Calculated maximum atomic spin moment and density of states near the Fermi level of point defects in crystals that contain silicon

For this exercise I calculated the maximum atomic spin moment and density of states near the Fermi level of 8 point defects in crystals that contain silicon with PBE, running the unnamed code, and collected the results in the table below.

| crystal | crystal structure | defect | max. spin moment of an atom (μB) | DOS within 0.4 eV of the Fermi level (states/eV per atom) |
|---|---|---|---|---|
| V3Co2NiSi3 | P3m1 | Pd-doped, cell of 36 atoms | 0.529 | 0.5 |
| Co2Si | Pnma | Co-on-Si antisite, cell of 24 atoms | 1.823 | 0.9 |
| LuMnCoSi2 | I-4m2 | Y-doped, cell of 25 atoms | 1.754 | 0.8 |
| BaSc4Si3 | P4/mmm | 25% Mn | 3.626 | 0.8 |
| CrCo2Si | Heusler | As-doped, cell of 32 atoms | 2.039 | 0.6 |
| Ta2VSi3C6 | P3m1 | 16.7% N | 0.419 | 0.4 |
| Cu4SiGeO8 | I-4 | 6.25% N | 0.574 | 0.6 |
| V2Si3C5 | P3m1 | C-on-Si antisite (site 3 of 3), cell of 40 atoms | 0.193 | 0.4 |

Crystals with a higher density of states near the Fermi level mostly have a larger maximum atomic spin moment as well. Not every pair fits. The maximum atomic spin moment of Y-doped LuMnCoSi2 is smaller than that of As-doped CrCo2Si (1.754 μB against 2.039 μB), although the density of states near the Fermi level of Y-doped LuMnCoSi2 is higher (0.8 states/eV per atom against 0.6 states/eV per atom). No crystal in the table has a maximum atomic spin moment above that of BaSc4Si3 with 25% Mn (3.626 μB) or below that of the C-on-Si antisite in V2Si3C5 (0.193 μB).